The elastic constant C13, elastic constant C11 and volume per atom of crystals of space group P-3m1

In this section we turn to 15 crystals of space group P-3m1, whose elastic constant C13, elastic constant C11 and volume per atom were calculated with MACE-MPA-0 using MACE 0.3.16 and are set out in the table below.

| crystal | C13 (GPa) | C11 (GPa) | volume per atom (Å³) |
|---|---|---|---|
| Hf3C2N | 142.64 | 544.0 | 12.216 |
| HfW2MoN4 | 230.23 | 533.1 | 10.550 |
| Sc2AlN3 | 86.75 | 421.9 | 10.506 |
| HfMo2CN2 | 192.62 | 414.3 | 10.971 |
| HfW2CN2 | 182.07 | 401.6 | 10.885 |
| Hf8Al2C3N3 | 115.55 | 361.1 | 14.023 |
| ScGa3O6 | 110.23 | 275.2 | 10.996 |
| Gd2SeO2 | 75.85 | 174.1 | 18.219 |
| ScInAg2O4 | 66.77 | 164.1 | 14.864 |
| HfAg2PbO4 | 77.70 | 140.3 | 16.227 |
| Cd3SeS2 | 47.63 | 101.8 | 21.794 |
| CrAuTe2 | 53.55 | 90.1 | 24.003 |
| Hg2PbS3 | 50.24 | 78.0 | 23.267 |
| BaMg2Bi2 | 22.66 | 64.5 | 34.647 |
| CsAg3O2 | 3.70 | 26.6 | 27.489 |

Comparing the volume per atom with the elastic constant C11, one finds that a larger volume per atom goes with a lower elastic constant C11 in most of the table. A departure from this tendency is seen for Hf3C2N and HfW2CN2. Of the two, Hf3C2N has the larger volume per atom, 12.216 Å³ compared with 10.885 Å³, whereas its elastic constant C11, 544.0 GPa, is higher than the 401.6 GPa of HfW2CN2. The largest volume per atom in the table belongs to BaMg2Bi2 and the smallest to Sc2AlN3, the two values being 34.647 Å³ and 10.506 Å³.